**Data brief: formation energy and density of states near the Fermi level of crystals of space group R-3m**

Below are formation energy and density of states near the Fermi level of 15 crystals of space group R-3m. None of the values is measured. They were computed in CP2K 2026.2 with LDA.

| crystal | formation energy (eV/atom) | DOS within 0.2 eV of the Fermi level (states/eV per atom) |
|---|---|---|
| BrN2O | 1.30 | 0.5 |
| Co3Pb2 | 0.33 | 1.3 |
| Zr2PC | -1.19 | 0.3 |
| Bi3Se4 | -0.26 | 0.4 |
| TiSnC2 | 0.52 | 0.2 |
| Mg4GaSb | -0.22 | 0.1 |
| Ti2CO | -2.04 | 0.4 |
| Ni3Pb2O2 | -0.50 | 0.4 |
| In2PN | 0.13 | 0.3 |
| SnP3 | -0.05 | 0.2 |
| In2Se3 | -0.50 | 0.1 |
| Al2Bi2Te3 | -0.27 | 0.3 |
| Fe3Pb2 | 0.29 | 0.6 |
| B2PN | 0.76 | 0.3 |
| CoNiSn4 | -0.06 | 0.4 |

No clear trend links the formation energy to the density of states near the Fermi level here.